The following 7 crystals of space group I222 are listed with their lattice parameter a, lattice parameter b and density, as calculated in UPET 0.3.1 with PET-MAD-S 1.6. Mean atomic mass is fixed by the formula and is not a calculated quantity.

```
crystal      a (Å)  mean atomic mass (u)   b (Å)  density (g/cm³)
GaInS2      6.3454                    62  7.6563             4.42
CaAu2SiS4   6.2134                    74  6.9294             5.22
SrAu2SiS4   6.3064                    80  7.5400             5.60
GaInSe2     6.5791                    86  7.9431             5.45
Au2SiPbS4   6.2090                    95  7.2740             6.50
BaAg2SnSe4  7.1351                    98  7.5774             5.73
GaInTe2     7.0045                   110  8.3681             5.90
```

Lattice parameter a: maximum 7.1351 Å (BaAg2SnSe4), minimum 6.2090 Å (Au2SiPbS4). Lattice parameter a and lattice parameter b tend to rise together: where lattice parameter a is larger, lattice parameter b is mostly larger.

The tendency does not hold for BaAg2SnSe4 and GaInSe2. Although the lattice parameter a of BaAg2SnSe4 (7.1351 Å) is larger than that of GaInSe2 (6.5791 Å), its lattice parameter b (7.5774 Å) is smaller than that of GaInSe2 (7.9431 Å). Of the crystals listed, 4 contain sulfur. Their mean lattice parameter a is 6.2685 Å, against 6.9062 Å for the others.